For this exercise I calculated the change in volume per atom and distance to the site's neighbours of 10 antimony-doped crystals with PET-MAD-S 1.6, running UPET, and collected the results in the table below.

```json
[
  {"crystal": "Ge3C2S2", "crystal structure": "P3", "defect": "Sb-doped, cell of 28 atoms", "change in volume (%)": 2.891, "mean distance to neighbours (Å)": 2.597},
  {"crystal": "MoP", "crystal structure": "WC type", "defect": "Sb-doped, cell of 36 atoms", "change in volume (%)": 2.458, "mean distance to neighbours (Å)": 2.601},
  {"crystal": "Be2Si2As3P", "crystal structure": "Pm", "defect": "Sb-doped, cell of 32 atoms", "change in volume (%)": 2.277, "mean distance to neighbours (Å)": 2.589},
  {"crystal": "CdCu2GeSe4", "crystal structure": "I-42m", "defect": "Sb-doped, cell of 32 atoms", "change in volume (%)": 2.119, "mean distance to neighbours (Å)": 2.641},
  {"crystal": "GaAlAs2", "crystal structure": "R3m", "defect": "Sb-doped, cell of 28 atoms", "change in volume (%)": 1.748, "mean distance to neighbours (Å)": 2.603},
  {"crystal": "Si3Ge", "crystal structure": "R3m", "defect": "Sb-doped, cell of 28 atoms", "change in volume (%)": 1.658, "mean distance to neighbours (Å)": 2.568},
  {"crystal": "CdSe", "crystal structure": "zinc blende", "defect": "Sb-doped, cell of 32 atoms", "change in volume (%)": 1.512, "mean distance to neighbours (Å)": 2.722},
  {"crystal": "In4Te3", "crystal structure": "R-3m", "defect": "Sb-doped, cell of 28 atoms", "change in volume (%)": 1.235, "mean distance to neighbours (Å)": 3.116},
  {"crystal": "Sn", "crystal structure": "P6_3/mmc", "defect": "Sb-doped, cell of 36 atoms", "change in volume (%)": 0.393, "mean distance to neighbours (Å)": 2.900},
  {"crystal": "Si3Sn2", "crystal structure": "R-3m", "defect": "Sb-doped, cell of 30 atoms", "change in volume (%)": 0.263, "mean distance to neighbours (Å)": 2.724}
]
```

- A larger change in volume per atom tends to come with a smaller distance to the site's neighbours here, although the pattern is not strict.
- Compare Sb-doped MoP with Sb-doped Si3Ge: with change in volume per atom values of 2.458 % and 1.658 %, the change in volume per atom of Sb-doped MoP is larger. Its distance to the site's neighbours, however, is larger, at 2.601 Å against 2.568 Å.
- No crystal in the table has a distance to the site's neighbours above that of Sb-doped In4Te3 (3.116 Å) or below that of Sb-doped Si3Ge (2.568 Å).